The following 13 crystals that contain iron are shown with net spin moment per atom, density and volume per atom. The calculations used PBEsol and were run in GPAW. The mean atomic mass is not a calculated result. It follows from the formula.

| crystal | structure | net moment per atom (μB) | mean atomic mass (u) | density (g/cm³) | volume per atom (Å³) |
|---|---|---|---|---|---|
| MnCrFe8Si2B4 | I4/m | 0.8 | 40.8 | 7.11 | 9.539 |
| FeCu2SnS4 | Fmm2 | 0.0 | 53.7 | 4.66 | 19.136 |
| Fe4Ni | Fmmm | 1.9 | 56.4 | 8.54 | 10.972 |
| CaZrFe4 | F-43m | 0.9 | 59.1 | 6.86 | 14.311 |
| Mn3Zn4Fe | P4/mmm | 1.3 | 60.3 | 7.99 | 12.530 |
| Fe4CoPd | Pm | 2.1 | 64.8 | 9.01 | 11.934 |
| SrFePbBiO6 | F-43m | 0.3 | 65.6 | 8.11 | 13.431 |
| InFeCo2 | Heusler | 1.3 | 72.1 | 9.38 | 12.769 |
| TiFeSb | half-Heusler | 0.3 | 75.2 | 7.39 | 16.893 |
| FeAg | CsCl type | 1.4 | 81.9 | 9.39 | 14.471 |
| InFeMo | I4mm | 0.4 | 88.9 | 9.68 | 15.246 |
| MnFe2Pt | I4/mmm | 2.2 | 90.4 | 11.68 | 12.857 |
| Mn3Fe3Pb2 | P-6m2 | 1.4 | 93.3 | 11.03 | 14.054 |

Of these crystals, MnFe2Pt has the highest density, at 11.68 g/cm³. FeCu2SnS4 has the lowest density, at 4.66 g/cm³. Most pairs of crystals follow one pattern. The one with the higher mean atomic mass also has the higher density. TiFeSb and Fe4Ni go against this. The mean atomic mass of TiFeSb is higher, 75.2 u against 56.4 u. Yet its density is lower, 7.39 g/cm³ against 8.54 g/cm³. The atoms of TiFeSb are heavier on average than those of Fe4Ni. Yet TiFeSb is the less dense crystal. Its atoms take more room, 16.893 Å³ against 10.972 Å³. Since density is mean atomic mass divided by volume per atom, this explains it.